# Calculated outward shift of the neighbours, maximum shift of a host atom and defect formation energy of tin vacancies in crystals that contain tin

We report calculated outward shift of the neighbours, maximum shift of a host atom and defect formation energy for 21 tin vacancies in crystals that contain tin. Calculations used PBE in GPAW.

| crystal | crystal structure | defect | mean outward shift of neighbours (Å) | max. shift of a host atom (Å) | defect formation energy (eV) |
|---|---|---|---|---|---|
| Si7Sn5 | P3m1 | Sn vacancy (site 5 of 5), cell of 35 atoms | −0.480 | 0.63 | 2.93 |
| HfSnTe4 | I-4 | Sn vacancy, −1.2% biaxial strain in the (001) plane, cell of 29 atoms | −0.838 | 1.27 | 1.21 |
| Ge3Sn | P-4m2 | Sn vacancy, cell of 31 atoms | −0.444 | 0.53 | 2.13 |
| AgSn2 | fluorite | Sn vacancy, cell of 23 atoms | −0.009 | 0.10 | 0.39 |
| Si2GeSn | P-4m2 | Sn vacancy, cell of 31 atoms | −0.440 | 0.63 | 2.69 |
| SiSnC2 | P3m1 | Sn vacancy (site 2 of 2), cell of 31 atoms | 0.086 | 0.12 | 5.36 |
| HfSn2Se2S4 | – | Sn vacancy (next to 3 S and 3 Se), sheet, cell of 26 atoms | −0.380 | 2.34 | 2.31 |
| LiScSn | half-Heusler | Sn vacancy, cell of 23 atoms | −0.262 | 0.26 | 3.35 |
| Cu2HgSnS4 | I-42m | Sn vacancy, cell of 31 atoms | −0.149 | 0.40 | 3.26 |
| Si6SnC | R3m | Sn vacancy, cell of 31 atoms | −0.228 | 0.45 | 1.44 |
| Li2AgSn | Heusler | Sn vacancy, cell of 31 atoms | −0.097 | 0.14 | 0.87 |
| Ge7Sn | I-42m | Sn vacancy, cell of 31 atoms | −0.364 | 0.38 | 2.32 |
| SnTe | rock salt | Sn vacancy, cell of 31 atoms | 0.024 | 0.05 | 0.47 |
| Ge5Sn3 | P3m1 | Sn vacancy (next to 4 Sn), cell of 31 atoms | −0.566 | 0.61 | 0.50 |
| SiGe2Sn | R3m | Sn vacancy, cell of 27 atoms | −0.469 | 0.66 | 1.80 |
| SiGeSnN4 | Pm | Sn vacancy (site 1 of 2), cell of 27 atoms | 0.076 | 0.30 | 7.54 |
| ZrSn3S8 | R-3m | Sn vacancy, cell of 23 atoms | −0.170 | 0.83 | 2.07 |
| Si3GeSnC3 | Pmm2 | Sn vacancy, cell of 31 atoms | 0.163 | 0.41 | 0.19 |
| PbSnS2 | R-3m | Sn vacancy, cell of 27 atoms | 0.162 | 0.20 | 1.23 |
| SnPbTeSe | R3m | Sn vacancy, cell of 27 atoms | 0.060 | 0.17 | 1.33 |
| SnBiSbTe4 | – | Sn vacancy, sheet, cell of 27 atoms | −0.095 | 0.38 | 1.48 |

The largest maximum shift of a host atom is found for the Sn vacancy in HfSn2Se2S4, the smallest maximum shift of a host atom for the Sn vacancy in SnTe. Crystals with a larger outward shift of the neighbours tend to have a smaller maximum shift of a host atom.

For the Sn vacancy in Si3GeSnC3 and the Sn vacancy in Li2AgSn the trend does not hold: the Sn vacancy in Si3GeSnC3 has the larger outward shift of the neighbours (0.163 Å, −0.097 Å for the Sn vacancy in Li2AgSn), and its maximum shift of a host atom of 0.41 Å is larger than the 0.14 Å of the Sn vacancy in Li2AgSn. The Sn vacancy in HfSn2Se2S4 and the Sn vacancy in Ge5Sn3 also depart from the trend. The Sn vacancy in HfSn2Se2S4 has the larger outward shift of the neighbours (−0.380 Å against −0.566 Å), but its maximum shift of a host atom is larger than that of the Sn vacancy in Ge5Sn3 (2.34 Å against 0.61 Å). The maximum shift of a host atom averages 0.94 Å over the 4 entries that contain sulfur and 0.42 Å over all other entries. The defect energies refer to neutral defects, with atoms exchanged with the pure elements.